# Density and volume per atom of crystals of space group P3m1

For 14 crystals of space group P3m1, the table gives density and volume per atom. The values come from PET-MAD-S 1.6 calculations run in UPET. Mean atomic masses come straight from the formulas, not from the calculations.

| crystal | density (g/cm³) | mean atomic mass (u) | volume per atom (Å³) |
|---|---|---|---|
| TiTa | 10.582 | 114.41 | 18.0 |
| La2Al3Ga3Pd3Pt | 8.134 | 90.19 | 18.4 |
| MgCd5Se6 | 5.164 | 88.35 | 28.4 |
| Ge2Sn3C | 5.837 | 85.57 | 24.3 |
| CaMgTe2 | 3.416 | 79.90 | 38.8 |
| CdSnP2 | 4.716 | 73.27 | 25.8 |
| PtSi2SnC2 | 7.984 | 65.66 | 13.7 |
| Ga3SbP2 | 4.744 | 65.48 | 22.9 |
| BaLiLaHf3O9 | 7.581 | 64.18 | 14.1 |
| Nb5MoC3N3 | 8.104 | 53.21 | 10.9 |
| AlGa5P6 | 3.833 | 46.79 | 20.3 |
| AlGa3PN3 | 4.880 | 38.64 | 13.1 |
| YGa4BN6 | 5.568 | 38.55 | 11.5 |
| Li2CuN | 3.541 | 22.86 | 10.7 |

On the whole, volume per atom follows mean atomic mass: where the mean atomic mass is higher, the volume per atom tends to be larger. The trend does not hold for TiTa and CdSnP2. Although the mean atomic mass of TiTa is higher (114.41 u versus 73.27 u), its volume per atom is smaller (18.0 Å³ versus 25.8 Å³).